Here 17 crystals of space group P6/mmm are listed with maximum zone-centre phonon frequency without LO shift and density. These values were calculated in the unnamed code with r2SCAN. Mean atomic masses come from the chemical formula alone.

| crystal | max. phonon at Γ, no LO shift (cm⁻¹) | density (g/cm³) | mean atomic mass (u) |
|---|---|---|---|
| BaGa2 | 191.89 | 5.310 | 92.26 |
| Ta | 154.21 | 16.325 | 180.95 |
| Ni6MoSi6 | 476.98 | 6.805 | 47.43 |
| TiB2 | 891.99 | 4.519 | 23.16 |
| LiHgSi12 | 583.97 | 2.229 | 38.90 |
| Zr | 156.89 | 6.547 | 91.22 |
| Mg2Bi | 252.07 | 5.502 | 85.86 |
| SrAu5 | 173.87 | 13.939 | 178.75 |
| Nb | 197.78 | 8.393 | 92.91 |
| LaHg2 | 115.69 | 11.250 | 180.03 |
| LaIr3Ge2 | 267.49 | 13.460 | 143.47 |
| LaAg2 | 148.64 | 7.944 | 118.22 |
| Ti | 234.90 | 4.672 | 47.87 |
| HfB2 | 814.31 | 11.208 | 66.70 |
| SrCu5 | 246.63 | 7.159 | 67.56 |
| ZrB2 | 776.33 | 6.073 | 37.61 |
| LaPd2Si3 | 331.96 | 6.999 | 72.67 |

Where the mean atomic mass is higher, the maximum zone-centre phonon frequency without LO shift is usually lower. Compare LaIr3Ge2 with Zr. The mean atomic mass of LaIr3Ge2 is higher: 143.47 u against 91.22 u. The maximum zone-centre phonon frequency without LO shift of LaIr3Ge2 is higher: 267.49 cm⁻¹ against 156.89 cm⁻¹.

The crystals HfB2 and SrCu5 have nearly the same mean atomic mass, 66.70 u and 67.56 u. Their maximum zone-centre phonon frequency without LO shift differs clearly, with 814.31 cm⁻¹ for HfB2 and 246.63 cm⁻¹ for SrCu5. Averaged over the 3 crystals that contain boron, the maximum zone-centre phonon frequency without LO shift is 827.54 cm⁻¹. Averaged over the others, it is 252.35 cm⁻¹.